### Exercise: formation energy, volume per atom and density for a set of crystals of three elements

Here 12 crystals of three elements are set out with their formation energy, volume per atom and density. None of these figures is measured: each was computed with PBEsol in Quantum ESPRESSO.

| crystal | formation energy (eV/atom) | volume per atom (Å³) | density (g/cm³) |
|---|---|---|---|
| HfTi3Si4 (Pmmn) | -0.5895 | 15.09 | 5.974 |
| V2MnSi (Heusler) | -0.2816 | 12.01 | 6.393 |
| FeCoNi2 (Pmma) | -0.0610 | 10.57 | 9.120 |
| In3P2N (P3m1) | 0.0015 | 21.83 | 5.331 |
| TaSbO5 (P1) | -2.0670 | 13.81 | 6.575 |
| Al3BiO6 (C2) | -2.4694 | 13.78 | 4.649 |
| La2CoO4 (I4/mmm) | -2.6755 | 13.92 | 6.830 |
| Zn4Ni3Ag (Cmmm) | -0.1948 | 12.36 | 9.163 |
| Hf2VC3 (I4/mmm) | -0.7120 | 11.18 | 10.988 |
| Sn2SeO3 (R-3m) | -1.2410 | 16.96 | 5.945 |
| BaHCl (P4/nmm) | -1.6639 | 22.34 | 4.305 |
| Ta2Mn2O7 (Fd-3m) | -2.2459 | 12.12 | 7.273 |

As a general tendency, where the volume per atom is larger, the density is lower. This does not hold for every pair. Although the volume per atom of HfTi3Si4 (15.09 Å³) is larger than that of Al3BiO6 (13.78 Å³), the density of HfTi3Si4 is higher: 5.974 g/cm³ against 4.649 g/cm³. The atoms of HfTi3Si4 are heavier on average than those of Al3BiO6, at 54.30 u against 38.59 u. Since density is the mean atomic mass divided by the volume per atom, that is the whole reason HfTi3Si4 is the denser, even though its volume per atom is larger.